Table of volume per atom, Fermi velocity and density for crystals of space group Immm

This table holds 6 crystals of space group Immm. Its columns give the volume per atom, Fermi velocity and density. All values came from r2SCAN calculations in VASP 6.6.1.

```
crystal  volume per atom (Å³)  mean Fermi velocity (×10⁵ m/s)  density (g/cm³)
Ta2SiGe                  16.2                             7.2           11.886
ReW3                     15.7                             6.5           19.538
LiSi                     19.1                             6.8            1.523
TiGe2                    16.0                             6.1            6.689
LiGe                     19.6                             6.6            3.365
Ta2AlGe                  16.6                             5.8           11.555
```

The density ranged from 1.523 g/cm³ for LiSi to 19.538 g/cm³ for ReW3. We saw a tendency in the table. Where the volume per atom was larger, the density was mostly lower. Ta2SiGe went against this. Its volume per atom was larger than that of TiGe2 (16.2 Å³ against 16.0 Å³). Yet its density was higher: 11.886 g/cm³ against 6.689 g/cm³. Why was Ta2SiGe denser than TiGe2 despite its larger volume per atom? Its atoms were heavier on average, 116 u against 64 u. Density is mean atomic mass divided by volume per atom, so the mass settled it.